I have now computed change in volume per atom and distance to the site's neighbours for 18 point defects in crystals that contain chlorine with PBE+D3(BJ), running VASP, and the results are collected in the following table.

```
crystal     crystal structure                                              defect  change in volume (%)  mean distance to neighbours (Å)
Zn2NCl                   P3m1       25% C, +2% biaxial strain in the (0001) plane                  1.29                           2.0114
BeCl2                    Ibam                                            12.5% Se                  0.76                           2.2066
CuCl2                    C2/m                                            16.7% Au                  3.26                           2.3372
NiCl2                    R-3m  12.5% Se, −4.5% biaxial strain in the (0001) plane                  0.05                           2.3620
KNbCl6                   P2_1                          Zr-doped, cell of 32 atoms                  0.60                           2.4673
ZrTiCl6                 P-31m                                            5.56% Se                  0.86                           2.4855
SbI3Cl8                   P-1                                            8.33% Se                  1.03                           2.4880
TiCl3                P6_3/mcm                                              25% Zr                  3.36                           2.5042
ZrHfBr3Cl3               P31m                                            11.1% Se                  0.60                           2.5538
MgCdCl4                  C2/m                          Li-doped, cell of 36 atoms                 -2.05                           2.5603
ZrHfCl8                    P2                           S-doped, cell of 30 atoms                 -0.30                           2.5864
MgZnCl4                  C2/m                                              25% Ga                  1.79                           2.5928
ZnCd2Cl6                P-3m1                                            12.5% Ga                 -0.34                           2.6109
CuBiSCl2                 Cmcm                                            16.7% Br                  3.24                           2.6742
CdCl2                    R-3m                                            14.3% Sb                  2.96                           2.8381
SrSnNCl                   R3m                                              25% Tl                 -1.77                           2.8921
BiTeCl                 P6_3mc                          Se-doped, cell of 24 atoms                 -0.80                           2.9520
Ti2BrN2Cl                 R3m                          Te-doped, cell of 24 atoms                  3.20                           3.0512
```

TiCl3 with 25% Zr comes out with the largest change in volume per atom in the table, 3.36 %, while the smallest change in volume per atom, -2.05 %, belongs to Li-doped MgCdCl4. In this table, the change in volume per atom and the distance to the site's neighbours show no clear connection.

I compared CuCl2 with 16.7% Au and Te-doped Ti2BrN2Cl, whose change in volume per atom is almost the same at 3.26 % and 3.20 %. Their distance to the site's neighbours, however, is clearly different, 2.3372 Å for the first and 3.0512 Å for the second. The mean change in volume per atom differs between the two groups, at 2.47 % for the 3 crystals that contain titanium and 0.69 % for all others.